Calculated net spin moment per atom and mean nearest-neighbour distance of crystals that contain oxygen

The table lists the net spin moment per atom and mean nearest-neighbour distance of 9 crystals that contain oxygen, calculated with LDA+U in VASP 6.6.1. Mean atomic mass: from the formula, not computed.

| crystal | net moment per atom (μB) | mean atomic mass (u) | mean nearest-neighbour distance (Å) |
|---|---|---|---|
| Gd2O3 (P-3m1) | 2.80 | 72.5 | 2.288 |
| MnO (R-3m) | 0.00 | 35.5 | 2.184 |
| BaMnO3 (P6_3/mmc) | 0.60 | 48.1 | 2.080 |
| BaSrMn2O6 (P-6m2) | 0.60 | 43.1 | 2.064 |
| SrCeAlO4 (I4mm) | 0.14 | 45.5 | 2.055 |
| SrMnO3 (P6_3/mmc) | 0.60 | 38.1 | 2.045 |
| NiO (R-3m) | 0.00 | 37.3 | 2.025 |
| ScMn2BiO6 (R3) | 0.80 | 46.0 | 2.000 |
| MoO2 (P4_2/mnm) | 0.67 | 42.6 | 1.979 |

In most cases, the mean atomic mass is higher where the net spin moment per atom is larger. Compare SrMnO3 and SrCeAlO4: net spin moment per atom 0.60 μB against 0.14 μB, mean atomic mass 38.1 u against 45.5 u. Despite the larger net spin moment per atom, SrMnO3 has the lower mean atomic mass. The same holds for MoO2 against BaMnO3: net spin moment per atom 0.67 μB against 0.60 μB, hence larger for MoO2, while the mean atomic mass of MoO2 (42.6 u) is lower than the 48.1 u of BaMnO3.